The table below lists the mean nearest-neighbour distance and bulk modulus of 8 crystals that contain sodium. All values were calculated with PET-OMat-S using UPET 0.3.1.

| crystal | structure | mean nearest-neighbour distance (Å) | bulk modulus (GPa) |
|---|---|---|---|
| NaLiNb2O6 | R3 | 1.99 | 74.2 |
| Na3BiO4 | I-42m | 2.16 | 40.5 |
| Na2FeSnS4 | I-42m | 2.44 | 36.7 |
| NaLi5S3 | Imm2 | 2.45 | 36.1 |
| NaIrS2 | P-3m1 | 2.54 | 71.6 |
| NaLi2HfCuSe4 | P-42m | 2.59 | 24.8 |
| NaZnAs | P4/nmm | 2.76 | 34.3 |
| Na2Cd3Te4 | P-43m | 2.94 | 25.9 |

The values of the bulk modulus extend from 24.8 GPa, obtained for NaLi2HfCuSe4, up to 74.2 GPa, obtained for NaLiNb2O6. The mean nearest-neighbour distance tends to be smaller where the bulk modulus is higher. Comparison of NaIrS2 with Na2FeSnS4 shows a departure from this pattern. The bulk modulus of NaIrS2 is higher (71.6 GPa compared with 36.7 GPa), whereas its mean nearest-neighbour distance is larger (2.54 Å compared with 2.44 Å).